For 15 point defects in crystals that contain oxygen, outward shift of the neighbours and maximum shift of a host atom were computed with PBEsol, using VASP 6.6.1, and are collected below.

| crystal | crystal structure | defect | mean outward shift of neighbours (Å) | max. shift of a host atom (Å) |
|---|---|---|---|---|
| K3Ta2NbO9 | P4/mmm | Nb-on-Ta antisite, cell of 30 atoms | −0.002 | 0.01 |
| MgZn3O4 | I-42m | Mg-on-Zn antisite (site 1 of 2), +2.4% biaxial strain in the (001) plane, cell of 32 atoms | −0.010 | 0.01 |
| AlGa3O6 | Cm | Al-on-Ga antisite (site 3 of 3), cell of 30 atoms | −0.061 | 0.06 |
| ReO3 | ReO3 type | O vacancy, cell of 31 atoms | 0.019 | 0.07 |
| Y2O3 | P6/mmm | O vacancy, cell of 29 atoms | 0.077 | 0.08 |
| Hf2GeSnO8 | Cmmm | Ge-on-Hf antisite, cell of 24 atoms | −0.103 | 0.14 |
| CdO | zinc blende | Cd vacancy, cell of 31 atoms | 0.236 | 0.24 |
| MgZn2O3 | P3m1 | Mg vacancy (site 1 of 2), cell of 35 atoms | 0.225 | 0.25 |
| ZnO | wurtzite | Zn vacancy, cell of 35 atoms | 0.198 | 0.28 |
| AlGa2InO6 | R3 | O vacancy (site 1 of 2), cell of 39 atoms | −0.076 | 0.48 |
| AlGaIn2O6 | Cm | O vacancy (next to 2 Al and 1 In), cell of 29 atoms | −0.008 | 0.52 |
| TiIr2WO8 | Cmm2 | O vacancy (site 2 of 4), cell of 23 atoms | −0.341 | 0.63 |
| TaNbO5 | P2/m | Ta vacancy, cell of 27 atoms | 0.144 | 0.64 |
| Zr3PbO4F6 | Fm-3m | Zr vacancy, cell of 27 atoms | 0.143 | 0.75 |
| Cu8SO3 | P-42m | S-on-Cu antisite (next to 2 O), cell of 24 atoms | 0.144 | 0.80 |

Across these crystals, maximum shift of a host atom and outward shift of the neighbours do not follow each other in any evident way. The maximum shift of a host atom of the O vacancy in TiIr2WO8 is 0.63 Å, close to the 0.64 Å of the Ta vacancy in TaNbO5, yet the outward shift of the neighbours is −0.341 Å for one and 0.144 Å for the other.